Results for crystals that contain titanium: band gaps

Using Quantum ESPRESSO 7.5 at the PBE+U level, we obtain the band gaps of 11 crystals that contain titanium, listed in the table. We take the crystal structures as relaxed with PBE and do not relax them again. Unlike the other columns, the mean atomic mass results from the formula alone.

```
crystal      structure  mean atomic mass (u)  band gap (eV)
HfTi3O8             P2                    38          2.995
Sr2TiSnO6         I4/m                    44          2.892
SrTi2PbO6         Pmm2                    49          2.807
Ba2SrTi3O9        P3m1                    43          2.593
BaTi4Pb3O12       I4mm                    57          2.497
BaSrTi2O6           Pm                    42          2.472
BaTi2PbO6         Pmm2                    54          2.389
Sr2CaTi2O7        I4mm                    35          2.194
TiO2            rutile                    27          2.141
BaSrTi2O6       P4/mmm                    42          2.080
TiSnPb2O6       P4/mmm                    68          2.074
```

In this table the mean atomic mass and the band gap show no clear relation. The band gap spans from 2.074 eV for TiSnPb2O6 to 2.995 eV for HfTi3O8.